I calculated the surface energy and mean nearest-neighbour distance of 11 films that contain antimony with PET-OMat-S, using UPET 0.3.1, and the table lists the results.

<table>
<tr><th>crystal</th><th>crystal structure</th><th>film</th><th>surface energy (J/m²)</th><th>mean nearest-neighbour distance (Å)</th></tr>
<tr><td>Ge2Sb2Te5(010)</td><td>Cm</td><td>12.2 Å</td><td>0.1</td><td>2.82</td></tr>
<tr><td>AlInSbN(11-20)</td><td>P3m1</td><td>3.9 Å</td><td>0.1</td><td>2.08</td></tr>
<tr><td>CdAuSb(110)</td><td>half-Heusler</td><td>9.4 Å</td><td>0.2</td><td>2.83</td></tr>
<tr><td>AlGa4Sb2As3(11-20)</td><td>R3m</td><td>4.1 Å</td><td>0.4</td><td>2.50</td></tr>
<tr><td>AlGa2SbP2(11-20)</td><td>P3m1</td><td>4.0 Å</td><td>0.5</td><td>2.37</td></tr>
<tr><td>GaSb(110)</td><td>zinc blende</td><td>6.6 Å</td><td>0.5</td><td>2.69</td></tr>
<tr><td>AlGa4Sb5(100)</td><td>Imm2</td><td>6.6 Å</td><td>0.5</td><td>2.69</td></tr>
<tr><td>Al3Sb2As(010)</td><td>Imm2</td><td>19.0 Å</td><td>0.5</td><td>2.56</td></tr>
<tr><td>Al4SbAsP2(010)</td><td>Cm</td><td>10.1 Å</td><td>0.6</td><td>2.41</td></tr>
<tr><td>CoSbS(001)</td><td>P2_13</td><td>11.5 Å</td><td>0.8</td><td>2.32</td></tr>
<tr><td>CrSb(10-10)</td><td>NiAs type</td><td>10.4 Å</td><td>0.9</td><td>2.72</td></tr>
</table>

The surface energy does not follow the mean nearest-neighbour distance in any clear way here.